All of the numbers in the following table come from calculations with r2SCAN, run in VASP 6.6.1. They give the density of states near the Fermi level and distance to the site's neighbours of 16 point defects in crystals that contain tin.

| crystal | crystal structure | defect | DOS within 0.4 eV of the Fermi level (states/eV per atom) | mean distance to neighbours (Å) |
|---|---|---|---|---|
| Si3GeSnC3 | P3m1 | Ga-doped, cell of 32 atoms | 0.124 | 2.28 |
| AuSn | NiAs type | 6.25% Y | 0.342 | 2.95 |
| TaSn3Se8 | – | In-doped, sheet, cell of 24 atoms | 0.164 | 2.78 |
| Ge3Sn | P6_3mc | 16.7% Ga | 0.262 | 2.54 |
| SnO | – | 12.5% N, sheet | 0.233 | 2.20 |
| GeSn | zinc blende | 12.5% In | 0.170 | 2.62 |
| PtSn | NiAs type | Bi-doped, cell of 32 atoms | 0.370 | 2.83 |
| Ca3Rh4Sn13 | Pm-3n | Pb-doped, cell of 40 atoms | 0.373 | 3.40 |
| Si2GeSnC2 | I-4m2 | P-doped, cell of 30 atoms | 0.100 | 1.86 |
| Cu5AuSn2 | Amm2 | 12.5% As | 0.255 | 2.78 |
| Si5Ge3Sn2 | R3m | 25% Sb | 0.206 | 2.62 |
| NbSnS2 | P6_3/mmc | 25% O | 0.292 | 2.22 |
| Si4GeSnC4 | R3m | 25% B | 0.112 | 2.02 |
| SiGeSn | P3m1 | Tl-doped, cell of 24 atoms | 0.124 | 2.62 |
| CuAu5Sn6 | R-3 | 20% Zn | 0.353 | 2.81 |
| LiMgPdSn | F-43m | 25% In | 0.235 | 2.85 |

Of all the crystals listed, Pb-doped Ca3Rh4Sn13 has the largest distance to the site's neighbours (3.40 Å) and P-doped Si2GeSnC2 the smallest (1.86 Å). There is a clear trend between the distance to the site's neighbours and the density of states near the Fermi level. On the whole, the crystals with a larger distance to the site's neighbours also show a higher density of states near the Fermi level. The comparison of In-doped TaSn3Se8 with NbSnS2 with 25% O goes against the trend. Although In-doped TaSn3Se8 has the larger distance to the site's neighbours of the two, 2.78 Å rather than 2.22 Å, its density of states near the Fermi level is lower: 0.164 states/eV per atom against 0.292 states/eV per atom.